21 crystals that contain carbon were calculated with PBE in the unnamed plane-wave code. The table gives their mean nearest-neighbour distance and density. Mean atomic mass comes from the formula, not from the calculations.

```
crystal	structure	mean nearest-neighbour distance (Å)	density (g/cm³)	mean atomic mass (u)
LiAgC12	P6/mmm	1.69	2.3	18.5
Ti2Si3C5	P3m1	1.93	3.4	24.0
Si2SnC	R3m	2.10	4.2	46.7
Zr2Si3Ge3C2	R3m	2.20	4.8	50.9
Si3Ge3Sn2C2	R3m	2.19	4.8	56.4
SiSnC2	Imm2	1.78	4.8	42.7
Si6GeSn2PbC6	Pm	2.02	4.9	47.4
GeC3	P-4m2	1.73	5.2	27.2
SiSn4C3	Pmm2	2.21	5.8	67.4
LiAuB2C2	P-3m1	1.89	6.0	41.6
La2C3	I-43d	1.88	6.1	62.8
Fe3C2	Pnma	1.96	7.6	38.3
Ge2Pb2C	Cm	2.34	7.9	114.3
Co8CN	Fm-3m	2.02	8.0	49.7
GePb2C	Cm	2.44	8.5	124.8
ZrHfCN	P3m1	2.31	9.9	73.9
Ta2Nb4C3	C2/m	2.19	10.1	85.5
TaNb2CN2	Imm2	2.18	10.2	67.8
HfCrCN	P3m1	2.13	10.3	64.1
Hf2CN	C2/m	2.29	13.0	95.7
CoIr3C	P4/mmm	2.15	17.0	129.5
```

Where the mean nearest-neighbour distance is larger, the mean atomic mass is usually higher too. The trend breaks for Si2SnC and La2C3. Although the mean nearest-neighbour distance of Si2SnC is larger, at 2.10 Å against 1.88 Å, its mean atomic mass of 46.7 u is lower than the 62.8 u of La2C3.